### Arsenic-doped crystals: computed distance to the site's neighbours, change in volume per atom and substitution energy

The table below gives the distance to the site's neighbours, change in volume per atom and substitution energy of 12 arsenic-doped crystals, all calculated with PET-MAD-S 1.6 in UPET.

```
crystal,crystal structure,defect,mean distance to neighbours (Å),change in volume (%),substitution energy (eV)
CaPbS2,R-3m,"As-doped, cell of 28 atoms",2.9268,1.08,2.13
PdRuSi4,R-3m,"As-doped, cell of 24 atoms",2.7113,1.10,0.50
Si5Ge2Sn5,Pmm2,"As-doped, cell of 24 atoms",2.6023,0.94,0.01
SrSi2,P4_132,"As-doped, cell of 24 atoms",2.5199,1.20,-0.25
SiGe7,Amm2,"As-doped, cell of 32 atoms",2.5086,0.51,0.42
SrPdP,P6_3/mmc,"As-doped, cell of 24 atoms",2.5004,1.02,0.10
Si3Ge6Sn,Cm,"As-doped, cell of 30 atoms",2.4880,0.88,0.36
SiGe,Pmma,"As-doped, cell of 32 atoms",2.4668,0.17,0.30
Si5Ge3,R3m,"As-doped, cell of 32 atoms",2.4421,-0.02,0.20
Si11Ge,C2,"As-doped, cell of 36 atoms",2.4310,0.16,0.10
Si3Ge,P-4m2,"As-doped, cell of 32 atoms",2.4303,-0.11,0.14
ZnCu2SiTe4,I-42m,"As-doped, cell of 32 atoms",2.3708,-1.61,0.43
```

Crystals with a larger change in volume per atom mostly have a larger distance to the site's neighbours as well, though not without exceptions. An exception is As-doped SrSi2: its change in volume per atom is larger than that of As-doped CaPbS2 (1.20 % against 1.08 %), yet its distance to the site's neighbours is smaller (2.5199 Å against 2.9268 Å). Of the crystals in the table, As-doped CaPbS2 has the largest distance to the site's neighbours, 2.9268 Å, and As-doped ZnCu2SiTe4 the smallest distance to the site's neighbours, 2.3708 Å.

Each defect is neutral, and its energy is taken relative to the pure elements with which atoms are exchanged.